The following table holds results for 17 crystals of space group Pmm2, namely their volume per atom and density. These were computed with SevenNet-0+D3(BJ) in SevenNet 0.13.0. The mean atomic mass is taken from the formula of each crystal and does not come from the calculations.

```
crystal      volume per atom (Å³)  mean atomic mass (u)  density (g/cm³)
AlB3N4                      10.31                  14.4            2.325
KYSO                        26.69                  44.0            2.739
BC2N                         5.85                  12.2            3.464
TiSnN2Cl2                   18.02                  44.2            4.077
NaLiMn2O4                   10.32                  25.5            4.097
AlGaSbAs                    25.67                  73.3            4.745
In2SbAs                     31.63                 106.6            5.595
CaTi2PbO6                   12.98                  43.9            5.616
Zn2Cd4Te5Se                 31.37                 108.1            5.723
Sr2ZrPbO6                   15.08                  57.0            6.271
SrMgHfPbO6                  14.82                  59.4            6.653
LaNbPb2O6                   17.47                  74.2            7.053
LaBiO3                      18.17                  79.2            7.238
KLaHf2O6                    13.86                  63.1            7.561
ZrTi2Pb3O9                  13.66                  63.5            7.717
ZrGePb2O6                   13.95                  67.4            8.028
CaHf2PbO6                   14.03                  70.0            8.287
```

In this table, a larger volume per atom mostly goes along with a higher mean atomic mass. This does not hold for KYSO and CaHf2PbO6. Although KYSO has the larger volume per atom of the two (26.69 Å³ against 14.03 Å³), its mean atomic mass is lower, at 44.0 u against 70.0 u.

TiSnN2Cl2 and ZrGePb2O6 also depart from the tendency: the volume per atom is larger for TiSnN2Cl2 (18.02 Å³) than for ZrGePb2O6 (13.95 Å³), whereas the mean atomic mass is lower for TiSnN2Cl2 (44.2 u) than for ZrGePb2O6 (67.4 u). The largest volume per atom in the table belongs to In2SbAs (31.63 Å³), and the smallest to BC2N (5.85 Å³). Among the crystals, 3 contain nitrogen. Their mean volume per atom is 11.39 Å³, compared with 18.55 Å³ for the remaining ones.